This entry collects mean nearest-neighbour distance, work function and surface energy for 8 films with (110) faces that contain tantalum. The values come from PBEsol calculations carried out in GPAW.

```
crystal       crystal structure   film  mean nearest-neighbour distance (Å)  work function (eV)  surface energy (J/m²)
ZrTaSi4(110)               F222  4.3 Å                                2.531                3.92                  2.027
TaW(110)                   Cmme  9.2 Å                                2.644                4.11                  3.434
TaO2(110)              I4_1/amd  4.3 Å                                1.921                3.36                  2.333
TiTaSi4(110)               F222  6.2 Å                                2.447                4.28                  2.732
TaVC2(110)               P4/mmm  4.3 Å                                2.063                3.63                  1.811
Ta(110)                     bcc  7.0 Å                                2.786                4.89                  2.596
ScTaGe4(110)               F222  6.6 Å                                2.556                4.51                  1.552
TaNb(110)             CsCl type  9.3 Å                                2.748                4.74                  2.430
```

The mean nearest-neighbour distance and the work function tend to go up and down together across the table. TiTaSi4(110) and ZrTaSi4(110) run against this trend. The work function of TiTaSi4(110) is larger (4.28 eV versus 3.92 eV), while its mean nearest-neighbour distance is smaller (2.447 Å versus 2.531 Å). The largest work function here belongs to Ta(110) (4.89 eV), and the smallest to TaO2(110) (3.36 eV).